The table below lists the band gap and mean nearest-neighbour distance of 9 crystals of space group P3m1, as calculated with rSCAN in GPAW. The mean atomic mass is not a result of the calculations. It follows directly from the chemical formula.

| crystal | mean atomic mass (u) | band gap (eV) | mean nearest-neighbour distance (Å) |
|---|---|---|---|
| GeSiC2 | 31.18 | 2.068 | 1.9142 |
| ZnCdSe2 | 83.93 | 1.203 | 2.5023 |
| AlGa5As6 | 68.76 | 1.063 | 2.4577 |
| Si5Ge | 35.51 | 0.731 | 2.3610 |
| SiGe3 | 61.49 | 0.323 | 2.4217 |
| Si5Sn | 43.19 | 0.237 | 2.3868 |
| Si5C | 25.41 | 0.000 | 2.1293 |
| Ni2PdPtSi2 | 79.18 | 0.000 | 2.3140 |
| InCoNi | 77.48 | 0.000 | 2.5091 |

The band gap and the mean atomic mass of these crystals do not appear to be related in any clear way.